Calculations with r2SCAN in VASP 6.6.1 gave the volume per atom and density of states near the Fermi level of 18 crystals of space group P2/m, which are listed in the table. Mean atomic masses were taken from the formulas, not from the calculations.

| crystal | volume per atom (Å³) | DOS within 0.2 eV of the Fermi level (states/eV per atom) | mean atomic mass (u) |
|---|---|---|---|
| PdSnTe2S2 | 25.0 | 0.192 | 91 |
| HfPdTe2S2 | 24.2 | 0.228 | 101 |
| VWCN | 9.5 | 0.279 | 65 |
| Al3Ni2Ag | 13.3 | 0.297 | 51 |
| Al5Ni | 14.5 | 0.354 | 32 |
| HfTaNb2N4 | 10.9 | 0.381 | 75 |
| CoAu3Sn4 | 21.2 | 0.402 | 141 |
| InAgAu2Sn4 | 24.5 | 0.416 | 136 |
| ReSnTe4 | 29.1 | 0.439 | 136 |
| CoAsS | 14.9 | 0.461 | 55 |
| CoCuAu2Sn4 | 19.9 | 0.476 | 124 |
| Al3Co2Ag | 13.1 | 0.508 | 51 |
| Zr2TaNbSi4 | 18.2 | 0.558 | 71 |
| NbMo | 16.7 | 0.605 | 94 |
| Nb2WMo | 16.7 | 0.618 | 116 |
| HfMoTe2Se2 | 26.3 | 0.625 | 115 |
| Ta5Nb | 18.1 | 1.245 | 166 |
| TiNb7 | 17.8 | 1.399 | 87 |

The volume per atom was largest for ReSnTe4 and smallest for VWCN, with values of 29.1 Å³ and 9.5 Å³. A larger volume per atom tended to go with a higher mean atomic mass in this table. An example that did not follow was PdSnTe2S2 against Ta5Nb. The volume per atom was 25.0 Å³ for PdSnTe2S2 and 18.1 Å³ for Ta5Nb, yet the mean atomic mass of PdSnTe2S2 (91 u) was lower than that of Ta5Nb (166 u). Likewise, Al5Ni had a larger volume per atom than VWCN, 14.5 Å³ compared with 9.5 Å³. Its mean atomic mass, at 32 u, was nevertheless lower than the 65 u recorded for VWCN. The mean volume per atom was 26.1 Å³ for the 4 crystals that contain tellurium and 16.4 Å³ for the rest. Although Zr2TaNbSi4 and Ta5Nb were close in volume per atom, at 18.2 Å³ and 18.1 Å³, their mean atomic masses of 71 u and 166 u were clearly apart.